The table lists volume per atom, maximum zone-centre phonon frequency without LO shift and shear modulus for 11 crystals that contain oxygen, calculated with SevenNet-l3i5+D3(BJ) in SevenNet.

```
crystal             volume per atom (Å³)  max. phonon at Γ, no LO shift (cm⁻¹)  shear modulus (GPa)
CeZrS2O2 (R3m)                     19.16                                 509.5                 16.8
LuScBr2O2 (P4mm)                   18.72                                 568.6                 24.4
BaLa2HfO6 (P2_1/c)                 16.43                                 641.8                 47.6
TiSiO4 (P2)                        15.29                                1067.2                 16.7
BaTa2O6 (Pbam)                     14.04                                 810.2                 65.5
In2SiGeO7 (Cm)                     12.67                                1043.1                 50.5
GaInCu2O4 (P-6m2)                  12.46                                 710.8                 43.7
MgSc2PbO6 (Imm2)                   12.25                                 658.7                 61.1
Mg2TiGeO6 (Cc)                     12.20                                 887.2                 42.1
YScTa2O8 (C2)                      11.74                                 801.1                 65.2
TiSiO4 (Cmmm)                       9.16                                 816.1                136.2
```

TiSiO4 (Cmmm) has the highest shear modulus, 136.2 GPa. TiSiO4 (P2) has the lowest, 16.7 GPa. Crystals with a higher shear modulus mostly have a smaller volume per atom. The tendency does not hold for BaTa2O6 and Mg2TiGeO6. Despite a higher shear modulus (65.5 GPa against 42.1 GPa), BaTa2O6 has a larger volume per atom, 14.04 Å³ against 12.20 Å³.